Crystals of space group P-3m1 that contain tellurium compared by minimum direct gap and lattice parameter a

The table below lists the minimum direct gap and lattice parameter a of 6 crystals of space group P-3m1 that contain tellurium, all calculated with HSE06+D3 in VASP.

| crystal | minimum direct gap (eV) | a (Å) |
|---|---|---|
| Mg2Al2Te2S3 | 3.721 | 3.93 |
| Mg2Ga2Te2S3 | 2.917 | 3.93 |
| Mg2Sc2Te2S3 | 2.721 | 4.01 |
| Mg2In2Te2S3 | 2.373 | 4.05 |
| In2TeSe | 0.968 | 4.18 |
| Sb2Te3 | 0.629 | 4.24 |

Going up in lattice parameter a, the minimum direct gap mostly goes down: a larger lattice parameter a tends to come with a smaller minimum direct gap.

Bear in mind that some of these crystals exist only on paper, and calculations like these don't show which ones can be made.